We use VASP 6.6.1 to calculate, with PBEsol, the effective electron mass, minimum direct gap and mean nearest-neighbour distance of 10 crystals of three elements. The table collects the results. The formula fixes the mean atomic mass, so no calculation enters it.

```
crystal          structure  mean atomic mass (u)  electron mass (mₑ)  minimum direct gap (eV)  mean nearest-neighbour distance (Å)
Si3CO8                  C2                    19                0.52                    5.837                                1.524
VPO5                  C2/c                    23                0.92                    1.294                                1.611
Ti2SiN4                 Cc                    26                1.62                    1.422                                1.795
ZnWO4                 P2/c                    52                1.37                    2.843                                1.881
GaAl3N4              P-43m                    26                0.44                    3.316                                1.902
CaTiO3    cubic perovskite                    27                0.52                    2.308                                2.081
HfSn5N8              F-43m                    63                0.13                    0.790                                2.112
Na3YF6              P2_1/c                    27                0.58                    6.611                                2.187
Ga5As3P2               R3m                    64                0.06                    0.829                                2.395
BaPTe3              P2_1/c                   110                0.47                    1.028                                2.634
```

- The mean nearest-neighbour distance and the mean atomic mass mostly go up together in this table.
- The tendency fails for CaTiO3 against ZnWO4: the mean nearest-neighbour distance of CaTiO3 is larger (2.081 Å versus 1.881 Å), and still its mean atomic mass is lower (27 u versus 52 u).
- BaPTe3 has the largest mean nearest-neighbour distance in the table, 2.634 Å, and Si3CO8 has the smallest mean nearest-neighbour distance, 1.524 Å.